We look at 9 crystals that contain tungsten in this table. The formation energy, volume per atom and density were calculated with SevenNet-l3i5, using SevenNet. The column for mean atomic mass needs no calculation. The formula gives it directly.

| crystal | structure | formation energy (eV/atom) | mean atomic mass (u) | volume per atom (Å³) | density (g/cm³) |
|---|---|---|---|---|---|
| Ta2W2Si7Ge | Pm | -0.339 | 83.23 | 14.326 | 9.6 |
| Al4Ni2W3 | C222 | -0.010 | 86.31 | 14.397 | 10.0 |
| TaWMoP3 | P-6m2 | -0.752 | 92.28 | 15.116 | 10.1 |
| CrW3B8 | P3m1 | -0.371 | 57.50 | 8.998 | 10.6 |
| TiWC | P3m1 | -0.500 | 81.24 | 12.627 | 10.7 |
| Hf2AlW2C3 | P-3m1 | -0.318 | 98.46 | 13.526 | 12.1 |
| CuW | R-3m | 0.495 | 123.69 | 14.511 | 14.2 |
| TiW2 | Fmmm | -0.009 | 138.52 | 16.145 | 14.2 |
| AlW6Si | Pm-3 | -0.014 | 144.76 | 15.693 | 15.3 |

Crystals with a larger volume per atom tend to have a higher mean atomic mass as well. Al4Ni2W3 and Hf2AlW2C3 break the pattern. Al4Ni2W3 has the larger volume per atom, at 14.397 Å³ against 13.526 Å³. Its mean atomic mass, 86.31 u, is lower than the 98.46 u of Hf2AlW2C3. Ta2W2Si7Ge and CuW have nearly the same volume per atom, 14.326 Å³ and 14.511 Å³. Their mean atomic mass differs clearly: 83.23 u against 123.69 u. Of all crystals here, TiW2 has the largest volume per atom: 16.145 Å³. CrW3B8 has the smallest volume per atom: 8.998 Å³.